Calculations with SevenNet-0+D3(BJ) in SevenNet have now been completed for 9 crystals that contain gallium, and the table presents the resulting Young's modulus, formation energy and volume per atom.

```
crystal	structure	Young's modulus (GPa)	formation energy (eV/atom)	volume per atom (Å³)
Ga2BiSbTe6	Pm	25.43	-0.22	31.202
GaIn3Se4	Pm	34.33	-0.51	28.373
Ga2In2SeS3	Cm	35.87	-0.62	24.739
GaIn4Sb3As2	Cm	36.91	-0.09	30.920
Ga3InSe4	Cm	37.90	-0.55	26.032
Ga4SbAsP2	Pmm2	68.16	-0.28	22.401
TaNbGa2O8	Cm	154.49	-2.39	12.749
Ga2O3	C2/m	169.93	-1.96	10.757
Al4GaInN6	Pm	236.84	-1.08	11.431
```

The Young's modulus ranges from 25.43 GPa for Ga2BiSbTe6 to 236.84 GPa for Al4GaInN6. A larger volume per atom is, for the most part, accompanied by a lower Young's modulus. The comparison of GaIn4Sb3As2 with GaIn3Se4 runs against this tendency. Although the volume per atom of GaIn4Sb3As2 is larger, at 30.920 Å³ compared with 28.373 Å³, its Young's modulus of 36.91 GPa is higher than the 34.33 GPa of GaIn3Se4. Averaged over the 3 crystals that contain selenium, the Young's modulus is 36.03 GPa. For the remaining crystals the mean is 115.29 GPa. It remains outside the scope of such calculations to show whether all these crystals can be made, and some are known only on paper.